### Exercise: maximum atomic spin moment and gap between filled and empty levels for a set of germanium vacancies

The maximum atomic spin moment and gap between filled and empty levels of 11 germanium vacancies appear in the table that follows. They come from calculations with HSE06@PBE, carried out in GPAW 26.7.0. All geometries were taken from earlier relaxations with PBEsol.

| crystal | crystal structure | defect | max. spin moment of an atom (μB) | gap between filled and empty levels (eV) |
|---|---|---|---|---|
| ZrHfGe2O8 | I-4 | Ge vacancy (site 1 of 2), cell of 23 atoms | 0.430 | 2.1 |
| GeO2 | P3_121 | Ge vacancy, cell of 26 atoms | 0.615 | 2.1 |
| MgGa2GeN4 | I-4 | Ge vacancy, cell of 39 atoms | 0.284 | 1.4 |
| Zn2GeO4 | I-42d | Ge vacancy, cell of 27 atoms | 0.461 | 1.9 |
| SiGe3Sn2N8 | Pm | Ge vacancy (site 3 of 3), cell of 27 atoms | 0.349 | 0.6 |
| Zr3Ge3N8 | R3 | Ge vacancy, cell of 27 atoms | 0.180 | 0.8 |
| Ge2N2O | Cmc2_1 | Ge vacancy, cell of 29 atoms | 0.413 | 1.8 |
| ZrGeO4 | Cmmm | Ge vacancy, cell of 23 atoms | 0.642 | 1.9 |
| SiGeN2O | Cm | Ge vacancy, cell of 29 atoms | 0.392 | 0.8 |
| SiGe3N4O2 | P1 | Ge vacancy (site 1 of 3), cell of 29 atoms | 0.388 | 1.8 |
| SiGeO4 | P2_1 | Ge vacancy, cell of 23 atoms | 0.581 | 2.5 |

The maximum atomic spin moment and the gap between filled and empty levels broadly rise together: the crystals with a larger maximum atomic spin moment are, for the most part, those with a larger gap between filled and empty levels. Compare the Ge vacancy in ZrGeO4 with the Ge vacancy in ZrHfGe2O8. The maximum atomic spin moment of the Ge vacancy in ZrGeO4 is larger (0.642 μB against 0.430 μB), while its gap between filled and empty levels is smaller (1.9 eV against 2.1 eV). The largest gap between filled and empty levels in the table belongs to the Ge vacancy in SiGeO4, at 2.5 eV, and the smallest to the Ge vacancy in SiGe3Sn2N8, at 0.6 eV.